Listed below are volume per atom and minimum direct gap of 12 crystals of space group Pm that contain nitrogen. All values were calculated with PBEsol using VASP.

| crystal | volume per atom (Å³) | minimum direct gap (eV) |
|---|---|---|
| Ga3AlN4 | 11.136 | 2.384 |
| AlB3N4 | 7.521 | 3.534 |
| Al3As3N8 | 11.835 | 1.074 |
| Si5SnN8 | 11.339 | 3.104 |
| Al6GaInN8 | 11.150 | 2.447 |
| Al7InN8 | 11.012 | 2.771 |
| Al4PN3 | 12.489 | 0.468 |
| AlIn2AsN4 | 13.799 | 1.033 |
| GeSn5N8 | 15.615 | 0.272 |
| HfZnAl2N4 | 11.842 | 2.443 |
| HfSi4GeN8 | 11.754 | 2.847 |
| Al7BN8 | 9.867 | 4.246 |

The minimum direct gap is largest for Al7BN8 and smallest for GeSn5N8. Crystals with a larger minimum direct gap mostly have a smaller volume per atom. An exception is HfSi4GeN8. Its minimum direct gap, 2.847 eV, is larger than that of Ga3AlN4, 2.384 eV, but its volume per atom, 11.754 Å³, is larger than the 11.136 Å³ of Ga3AlN4. Volume per atom values of 11.339 Å³ for Si5SnN8 and 11.012 Å³ for Al7InN8 give another exception: the volume per atom of Si5SnN8 is larger, although its minimum direct gap is larger (3.104 eV against 2.771 eV).